### Computed lattice thermal conductivity at 300 K, Young's modulus, entropy at 298 K and Poisson's ratio of crystals of two elements

This table covers 9 crystals of two elements. For each crystal it gives lattice thermal conductivity at 300 K, Young's modulus, entropy at 298 K and Poisson's ratio, as calculated with PET-OMAD-S in UPET 0.3.1.

| crystal | structure | lattice thermal conductivity at 300 K (W/(m K)) | Young's modulus (GPa) | entropy at 298 K (J/(K·mol of atoms)) | Poisson's ratio |
|---|---|---|---|---|---|
| MgTe2 | Pa-3 | 3.1 | 60 | 40.9 | 0.2573 |
| CaSe | rock salt | 14.7 | 79 | 35.3 | 0.2238 |
| CaS | rock salt | 24.4 | 99 | 28.4 | 0.2324 |
| Li2Se | antifluorite | 9.0 | 58 | 25.6 | 0.2141 |
| CaF2 | fluorite | 8.9 | 111 | 23.2 | 0.2766 |
| GaF3 | R-3c | 8.7 | 95 | 22.0 | 0.0708 |
| Ga2O3 | R-3c | 13.7 | 242 | 17.0 | 0.3089 |
| GeO2 | rutile | 40.3 | 323 | 14.4 | 0.2634 |
| AlN | R3m | 216.2 | 290 | 10.3 | 0.2521 |

A higher lattice thermal conductivity at 300 K mostly goes with a higher Young's modulus. This is a tendency, not a strict rule. One exception is CaSe. Its lattice thermal conductivity at 300 K of 14.7 W/(m K) exceeds the 8.9 W/(m K) of CaF2. Its Young's modulus, 79 GPa, is nevertheless lower than the 111 GPa of CaF2. Of the crystals in the table, AlN has the highest lattice thermal conductivity at 300 K, at 216.2 W/(m K). The lowest lattice thermal conductivity at 300 K belongs to MgTe2, at 3.1 W/(m K).